Maximum gap near the Fermi level, change in volume per atom and distance to the site's neighbours across point defects in crystals that contain carbon

The table below lists the maximum gap near the Fermi level, change in volume per atom and distance to the site's neighbours of 7 point defects in crystals that contain carbon, all calculated with PBEsol in Quantum ESPRESSO.

```
crystal  crystal structure                      defect  max. gap near the Fermi level (eV)  change in volume (%)  mean distance to neighbours (Å)
SiC                 P6_3mc                       25% B                                0.43                  -5.2                            1.908
Na2PdC2              P-3m1  Ag-doped, cell of 30 atoms                                0.63                   0.3                            2.000
Si4GeC5               P3m1  In-doped, cell of 40 atoms                                0.81                   1.6                            2.113
TiSiC2              P6_3mc   V-doped, cell of 32 atoms                                0.99                  -0.9                            1.925
C                  diamond  Si-doped, cell of 54 atoms                                3.69                   3.0                            1.726
SiCO4               C222_1  Al-doped, cell of 24 atoms                                6.23                  12.4                            1.735
CO2               P4_12_12                       25% B                                6.56                   5.0                            1.462
```

Distance to the site's neighbours runs from 1.462 Å for CO2 with 25% B up to 2.113 Å for In-doped Si4GeC5. There is a general tendency in the table for a larger distance to the site's neighbours to go with a smaller maximum gap near the Fermi level, although it does not hold for every pair. Compare In-doped Si4GeC5 and SiC with 25% B. Although In-doped Si4GeC5 has the larger distance to the site's neighbours (2.113 Å, with 1.908 Å for SiC with 25% B), its maximum gap near the Fermi level is larger, at 0.81 eV against 0.43 eV. The 4 crystals that contain silicon have a mean distance to the site's neighbours of 1.920 Å, against 1.729 Å for the others. Distance to the site's neighbours hardly separates Si-doped C from Al-doped SiCO4 (1.726 Å and 1.735 Å), whereas maximum gap near the Fermi level does so clearly (3.69 eV and 6.23 eV).